# Density of states near the Fermi level and work function of sheets that contain zirconium

Calculations with PBEsol in the unnamed code gave the density of states near the Fermi level and work function listed here for 9 sheets that contain zirconium.

| crystal | DOS within 0.2 eV of the Fermi level (states/eV per atom) | work function (eV) |
|---|---|---|
| Zr2VWTe8 | 0.610 | 4.7 |
| ZrTeSe | 0.267 | 4.9 |
| ZrHfTaSe6 | 0.323 | 5.0 |
| ZrTiSnTe6 | 0.436 | 5.1 |
| ZrSnTe4 | 0.343 | 5.2 |
| ZrNbSnSe6 | 0.286 | 5.5 |
| Zr2VWS8 | 0.578 | 5.5 |
| ZrTiVS6 | 0.497 | 5.7 |
| ZrVS4 | 0.536 | 5.8 |

The density of states near the Fermi level and the work function show no clear relation in this table. Splitting the table gives a mean density of states near the Fermi level of 0.555 states/eV per atom for the 4 crystals that contain vanadium and 0.331 states/eV per atom for all others.